For 14 crystals of space group R-3, I calculated band gap and density with LDA in CP2K, and the table collects them.

| crystal | band gap (eV) | density (g/cm³) |
|---|---|---|
| CaMgSi2O6 | 5.14 | 3.3 |
| C | 3.61 | 3.7 |
| ScAl3O6 | 5.07 | 3.9 |
| Al2O3 | 6.14 | 3.9 |
| CaCdC2O6 | 3.57 | 3.9 |
| MgSnB2O6 | 4.09 | 4.6 |
| MgSiSe3 | 0.66 | 4.6 |
| Al3InO6 | 3.83 | 4.9 |
| ZnCdC2O6 | 3.32 | 4.9 |
| CaSnO3 | 3.25 | 5.3 |
| Cr2Se3 | 0.00 | 6.3 |
| NaLa2FeO6 | 0.76 | 6.4 |
| GaInO3 | 1.71 | 7.0 |
| La2SnPbO6 | 2.07 | 7.6 |

In general, a higher density goes with a smaller band gap in this table. Against the tendency, CaSnO3 and MgSiSe3 stand the other way round in band gap: CaSnO3 has the higher density (5.3 g/cm³ vs. 4.6 g/cm³), but a band gap of 3.25 eV, which is larger than 0.66 eV. One more exception concerns La2SnPbO6 and Cr2Se3. The density is 7.6 g/cm³ for La2SnPbO6 and 6.3 g/cm³ for Cr2Se3, so the density of La2SnPbO6 is higher. Even so, La2SnPbO6 ends up with a band gap of 2.07 eV, which is larger than the 0.00 eV of Cr2Se3. The highest density in the table belongs to La2SnPbO6 at 7.6 g/cm³, and the lowest to CaMgSi2O6 at 3.3 g/cm³. Measured band gaps are usually larger than those from LDA.